The table below lists the calculated density, effective hole mass and band gap of 16 crystals of space group P3m1 that contain antimony. All values were obtained with r2SCAN in VASP.

| crystal | density (g/cm³) | hole mass (mₑ) | band gap (eV) |
|---|---|---|---|
| Al3SbAsP | 3.542 | 0.27 | 0.8 |
| Pb2SbCl | 6.454 | 0.99 | 0.6 |
| Cs3SbAsI9 | 4.527 | 1.13 | 1.6 |
| Al5InSb4As2 | 4.351 | 0.19 | 0.7 |
| Al3Ga3Sb5As | 4.801 | 0.15 | 0.4 |
| Ga2BSbAs2 | 5.485 | 0.15 | 1.0 |
| GaB2SbP2 | 4.569 | 0.23 | 0.4 |
| LiSbS2 | 3.129 | 0.17 | 0.7 |
| Al3GaSb2As2 | 4.337 | 0.22 | 0.4 |
| AlGa3Sb4 | 5.172 | 0.10 | 0.4 |
| Ca2Mg4Bi3Sb | 5.183 | 0.19 | 1.1 |
| B3Sb2As | 5.814 | 0.20 | 0.8 |
| Pb2SbBr | 6.644 | 0.81 | 0.5 |
| Al5In3Sb8 | 4.776 | 0.18 | 0.7 |
| K2GeSnSb2 | 4.112 | 0.30 | 0.3 |
| Al4SbAs3 | 3.858 | 0.29 | 1.0 |

No clear connection between the effective hole mass and the band gap emerges from these values.